Sheets that contain selenium, ionisation energy, band gap and electron affinity

The following 6 sheets that contain selenium are listed with their ionisation energy, band gap and electron affinity, as calculated in GPAW 26.7.0 with PBE0@PBE. Structures: relaxed with PBE prior to these calculations.

| crystal | ionisation energy (eV) | band gap (eV) | electron affinity (eV) |
|---|---|---|---|
| GaInSe2 | 6.665 | 3.0 | 3.71 |
| Sb2Se3 | 6.058 | 1.5 | 4.53 |
| HfPtSe4 | 6.266 | 2.2 | 4.10 |
| AlSe | 6.709 | 3.4 | 3.31 |
| MgSbSe3 | 6.934 | 2.6 | 4.38 |
| BiSbTe2Se | 5.785 | 1.7 | 4.10 |

The table shows a tendency toward a larger band gap in crystals with a higher ionisation energy. One exception: Sb2Se3, with ionisation energy 6.058 eV, has a band gap of 1.5 eV, while BiSbTe2Se, with ionisation energy 5.785 eV, has 1.7 eV. So Sb2Se3 has the higher ionisation energy but its band gap is smaller. The highest ionisation energy belongs to MgSbSe3, at 6.934 eV. The lowest belongs to BiSbTe2Se, at 5.785 eV.